The band gap and net spin moment per atom of 12 crystals that contain oxygen were calculated with r2SCAN+rVV10 in the unnamed code, and the results are collected in the following table. Before these calculations, the structures were relaxed with r2SCAN, a different method. The mean atomic mass is simply obtained from the formula of each crystal, not from the calculations.

| crystal | mean atomic mass (u) | band gap (eV) | net moment per atom (μB) |
|---|---|---|---|
| LaMnBiO (P4/nmm) | 104.71 | 0.6 | 0.00 |
| Ti2CoNiO6 (R3) | 30.94 | 1.4 | 0.50 |
| TiCoO3 (R-3) | 30.96 | 1.0 | 0.60 |
| Ni2GeO4F2 (Pnma) | 32.45 | 0.2 | 0.22 |
| VO2 (Pnma) | 27.65 | 0.0 | 0.33 |
| Mg4NiO5 (C2/m) | 23.59 | 3.1 | 0.20 |
| CrIn2TeO8 (Cmmm) | 44.77 | 0.3 | 0.17 |
| TiRuO4 (Cmmm) | 35.49 | 0.0 | 0.33 |
| TiNiO3 (R-3) | 30.91 | 2.2 | 0.40 |
| Ti2MnNiO6 (R3) | 30.54 | 1.3 | 0.30 |
| Na2CoSnO4 (C2/m) | 35.95 | 1.3 | 0.38 |
| Ba2SrFe3O9 (P-3m1) | 44.92 | 0.0 | 0.80 |

Of all the crystals in the table, Ba2SrFe3O9 has the largest net spin moment per atom, 0.80 μB, and LaMnBiO the smallest, 0.00 μB. The net spin moment per atom does not follow the mean atomic mass in any obvious way here.

These results say nothing about whether each crystal can be made in practice, and a few of them exist so far only on paper.